**Record of lattice parameter a and density for crystals of space group R3m that contain sulfur**

Below: lattice parameter a and density for 11 crystals of space group R3m that contain sulfur, as calculated with r2SCAN+D3(BJ) in the unnamed plane-wave code.

| crystal | a (Å) | density (g/cm³) |
|---|---|---|
| ReTeS | 3.2755 | 9.293 |
| WTeS | 3.3445 | 8.974 |
| Hg5Te2Se2S | 4.4204 | 7.866 |
| InBiTe2S | 4.1455 | 6.835 |
| BiAsTe2S | 4.0725 | 6.785 |
| Zn2Hg2TeSe2S | 4.1958 | 6.729 |
| ScBiTe2S | 4.0836 | 6.170 |
| NbTeS | 3.5082 | 6.016 |
| ZnCdSeS | 4.0195 | 5.088 |
| MoS2 | 3.1712 | 4.965 |
| MgS | 3.9920 | 2.095 |

Hg5Te2Se2S came out with the largest lattice parameter a (4.4204 Å), while MoS2 had the smallest lattice parameter a (3.1712 Å). No clear tendency linked the density to the lattice parameter a among these crystals. Averaged over the 3 crystals that contain selenium, the lattice parameter a was 4.2119 Å, against 3.6991 Å for the rest. Although the lattice parameter a was almost equal for ZnCdSeS and MgS (4.0195 Å, 3.9920 Å), the density was 5.088 g/cm³ for ZnCdSeS and 2.095 g/cm³ for MgS.